PBEsol calculations in Quantum ESPRESSO give the elastic constant C11 and shear modulus shown below for 13 crystals that contain tantalum. The mean atomic mass is taken from the formula rather than computed. Some of these crystals exist only on paper, and calculations of this kind do not show which can be made.

```
crystal,mean atomic mass (u),C11 (GPa),shear modulus (GPa)
MgTaO3 (cubic perovskite),50.65,421,45.9
CaTaO3 (cubic perovskite),53.80,437,60.8
Zr2TiTaN4 (P4/mmm),58.41,625,170.0
BaTaSbO6 (F-43m),59.56,406,117.4
SrTaO3 (cubic perovskite),63.31,419,85.4
TaNbC2 (P-3m1),74.47,525,172.0
TaSi2 (I4/mmm),79.04,287,148.6
TaNbN (P3m1),95.95,460,130.7
TaC (rock salt),96.48,774,228.7
TaRh3 (Cu3Au type),122.42,464,172.1
TaNbRuW (F-43m),139.69,466,121.0
TaInPt (half-Heusler),163.62,255,71.2
TaTlPt (half-Heusler),193.47,235,57.7
```

The elastic constant C11 spans from 235 GPa for TaTlPt to 774 GPa for TaC. A higher shear modulus mostly goes with a higher elastic constant C11. One case against the tendency is TaSi2 versus CaTaO3: shear modulus 148.6 GPa against 60.8 GPa, but elastic constant C11 287 GPa against 437 GPa, so the elastic constant C11 of TaSi2 is lower.